The table covers 11 crystals that contain lutetium. Each row gives effective hole mass, minimum direct gap and effective electron mass as calculated with PBEsol, using CP2K 2026.2. The geometries are those relaxed with r2SCAN, a separate step with another method.

| crystal | structure | hole mass (mₑ) | minimum direct gap (eV) | electron mass (mₑ) |
|---|---|---|---|---|
| LuTa2AlO8 | P2 | 1.7 | 3.85 | 2.3 |
| LuAlO3 | R-3c | 1.0 | 3.22 | 0.3 |
| LuScAl2Se6 | P2_1/c | 0.3 | 0.60 | 1.2 |
| LaLuTa2O8 | P2 | 2.5 | 4.20 | 1.8 |
| LuScB2S6 | R-3 | 0.6 | 1.92 | 1.0 |
| LaLuMgO4 | I4mm | 2.1 | 2.87 | 0.5 |
| LuYO3 | R-3c | 0.9 | 2.90 | 0.4 |
| LaLuO3 | R-3c | 0.9 | 3.67 | 0.5 |
| LuYIn2O6 | Imm2 | 1.3 | 2.01 | 0.3 |
| LuScAl2O6 | P2_1/c | 1.2 | 2.94 | 0.4 |
| LuScAl2S6 | P2_1/c | 0.6 | 1.04 | 1.3 |

Of all the crystals here, LaLuTa2O8 comes out with the largest effective hole mass (2.5 mₑ), while LuScAl2Se6 has the smallest (0.3 mₑ). I see a tendency for the effective hole mass to be larger in crystals whose minimum direct gap is larger. Against this tendency, LaLuO3 has a larger minimum direct gap than LaLuMgO4 (3.67 eV against 2.87 eV) and yet a smaller effective hole mass (0.9 mₑ against 2.1 mₑ). Of the crystals in the table, 8 contain oxygen. Their mean effective hole mass is 1.4 mₑ, against 0.5 mₑ for the others.